**Minimum direct gaps for crystals of three elements**

We calculated the minimum direct gaps for 7 crystals of three elements with LDA+U in Elk, and the results are listed below. Before these calculations, the crystal structures had been relaxed with a different method, r2SCAN. The mean atomic mass in the table is not a result of the calculations. It follows directly from the chemical formula.

<table>
<tr><th>crystal</th><th>structure</th><th>mean atomic mass (u)</th><th>minimum direct gap (eV)</th></tr>
<tr><td>SnPbO3</td><td>P4mm</td><td>74.8</td><td>2.0</td></tr>
<tr><td>BaTiO3</td><td>P4mm</td><td>46.6</td><td>2.4</td></tr>
<tr><td>PbTiO3</td><td>P4mm</td><td>60.6</td><td>2.8</td></tr>
<tr><td>CsCdF3</td><td>cubic perovskite</td><td>60.5</td><td>4.2</td></tr>
<tr><td>CsZnF3</td><td>cubic perovskite</td><td>51.1</td><td>4.3</td></tr>
<tr><td>CsMgF3</td><td>cubic perovskite</td><td>42.8</td><td>6.6</td></tr>
<tr><td>CsCaF3</td><td>cubic perovskite</td><td>46.0</td><td>6.9</td></tr>
</table>

There is a tendency here: a higher mean atomic mass usually goes along with a smaller minimum direct gap. CsCdF3 and BaTiO3 go against this. With 60.5 u, CsCdF3 has the higher mean atomic mass (for BaTiO3 it is 46.6 u), but the minimum direct gap of CsCdF3, 4.2 eV, is larger than that of BaTiO3, 2.4 eV. We can split the table into two groups: 3 crystals that contain oxygen, with a mean minimum direct gap of 2.4 eV, and the rest, with a mean of 5.5 eV. The largest minimum direct gap belongs to CsCaF3 (6.9 eV), and the smallest to SnPbO3 (2.0 eV).